We calculated the volume per atom and density of 17 crystals of three elements with MACE-MPA-0, using MACE 0.3.16. The results are summarized in the table.

| crystal | structure | volume per atom (Å³) | density (g/cm³) |
|---|---|---|---|
| CdPb5Te6 | C2/m | 34.2 | 7.74 |
| CsInCl3 | cubic perovskite | 33.0 | 3.56 |
| CeAuSb2 | P4/nmm | 25.0 | 9.64 |
| Mg3SeS2 | P-3m1 | 18.7 | 3.19 |
| ZrRuAs | P-62m | 16.6 | 8.90 |
| Pt3SiGe | Cmcm | 15.9 | 14.32 |
| Nb4Cu3Ir | P4/mmm | 15.3 | 10.22 |
| AlIn5N6 | Cm | 15.1 | 6.29 |
| Zr2CrSi6 | C222 | 15.0 | 4.96 |
| NiPt3Si4 | Pmc2_1 | 14.5 | 10.82 |
| Y6WO12 | R-3 | 14.0 | 5.67 |
| RbMgF3 | cubic perovskite | 14.0 | 3.95 |
| Ni3PtGe4 | R3 | 13.9 | 9.89 |
| Co2RhIr | P2/m | 13.4 | 12.83 |
| TiNi2Ge | Pmmn | 12.7 | 7.77 |
| Mg2ZrO4 | spinel | 11.8 | 4.08 |
| GaAlN2 | Pmmn | 9.1 | 5.71 |

- Across these entries, the density and the volume per atom vary without an evident pattern between them.
- Density equals mean atomic mass over volume per atom. When these are given in u and Å³, the factor 1.6605 converts the result to g/cm³.
- The crystals CdPb5Te6 and TiNi2Ge have nearly the same density (7.74 g/cm³ and 7.77 g/cm³), but clearly different values of the volume per atom: 34.2 Å³ and 12.7 Å³.
- Among these crystals, CdPb5Te6 has the largest volume per atom (34.2 Å³) and GaAlN2 the smallest (9.1 Å³).